Using VASP 6.6.1 with PBE, the net spin moment per atom, volume per atom and formation energy were calculated for 14 crystals of three elements. The table below shows what came out. Unlike the other columns, the mean atomic mass needs no calculation of this kind. We can work it out from the formula alone.

```
crystal               net moment per atom (μB)  volume per atom (Å³)  mean atomic mass (u)  formation energy (eV/atom)
Rb3NiPb4 (Pmmn)                          0.000                 41.14                 143.0                       −0.08
VHI (P6_3/mmc)                           1.000                 23.66                  59.6                        0.12
Sr2Ga3Co (P6_3/mmc)                      0.113                 21.76                  73.9                       −0.28
SmGa3Au (I-4m2)                          1.161                 20.63                 111.3                       −0.55
YMnAs (Cmcm)                             0.000                 19.88                  72.9                       −0.63
Nb3Cr2In4 (P6_3/mcm)                     0.000                 19.32                  93.6                        0.37
CrFe2As6 (P2/m)                          0.222                 15.92                  68.1                       −0.20
HfAlFe (Amm2)                            0.409                 15.52                  87.1                       −0.42
Nb4Ni2B (Fd-3m)                          0.000                 14.79                  71.4                       −0.23
Ti8Al15Fe7 (Imm2)                        0.030                 14.20                  39.3                       −0.44
MnFeP (P4/nmm)                           0.000                 11.84                  47.3                       −0.53
Mn4P2C (P-62m)                           1.016                 10.88                  42.0                       −0.36
MnZnH4 (Cmmm)                            0.483                  8.08                  20.7                        0.24
MnCrB8 (P2/m)                            0.070                  7.31                  19.3                       −0.30
```

Of all the crystals in the table, Nb3Cr2In4 has the highest formation energy, at 0.37 eV/atom, and YMnAs has the lowest formation energy, at −0.63 eV/atom. It is natural to ask whether the volume per atom and the formation energy are linked. For the crystals in this table, there is no clear sign that they are.